For 12 crystals of two elements, the table gives the band gaps as we calculate them with PBEsol0, using the unnamed plane-wave code. All structures have already been relaxed with PBEsol, and we use them as they are. Unlike the other columns, the mean atomic mass follows directly from the formula.

```
crystal            mean atomic mass (u)  band gap (eV)
HfO2 (P4_2/mnm)                   70.16           6.37
Ta2O5 (Cmmm)                      63.13           4.30
TiO2 (rutile)                     26.62           4.12
TiO2 (P4_2/mnm)                   26.62           4.10
Ta2O5 (I4/mmm)                    63.13           3.78
TlBr (rock salt)                 142.14           3.12
TlI (rock salt)                  165.64           2.98
SiC (zinc blende)                 20.05           2.87
CdS (zinc blende)                 72.23           2.68
SnC (zinc blende)                 65.36           2.21
ScN (P6_3/mmc)                    29.48           2.09
NbP (I4_1md)                      61.94           0.00
```

The band gap does not follow the mean atomic mass in any clear way in this set. The band gap is largest for HfO2, at 6.37 eV, and smallest for NbP, at 0.00 eV. Among the crystals that contain oxygen, 5 in all, the mean band gap is 4.53 eV. For the rest it is 2.28 eV. Ta2O5 (I4/mmm) and NbP have nearly the same mean atomic mass (63.13 u and 61.94 u), but clearly different values of band gap: 3.78 eV and 0.00 eV.